# Table of volume per atom and bulk modulus for a set of crystals of space group R3m

The table below lists the volume per atom and bulk modulus of 7 crystals of space group R3m, as calculated with PBEsol in VASP.

\begin{tabular}{lrr}
\hline
crystal & volume per atom (Å³) & bulk modulus (GPa) \\
\hline
WMoC & 12.2 & 319.72 \\
ScAl2InN4 & 10.1 & 222.82 \\
WMoGe & 15.6 & 204.35 \\
Ga3In2N5 & 13.0 & 159.79 \\
ScInN2 & 14.8 & 141.53 \\
GaSbP6 & 18.7 & 53.69 \\
TaCu3TeSe3 & 22.8 & 38.87 \\
\hline
\end{tabular}

Crystals with a larger volume per atom tend to have a lower bulk modulus, although the relation is not strict. This does not hold for WMoC and ScAl2InN4. The volume per atom is 12.2 Å³ for WMoC and 10.1 Å³ for ScAl2InN4, while the bulk modulus is 319.72 GPa and 222.82 GPa, so the bulk modulus of WMoC is higher.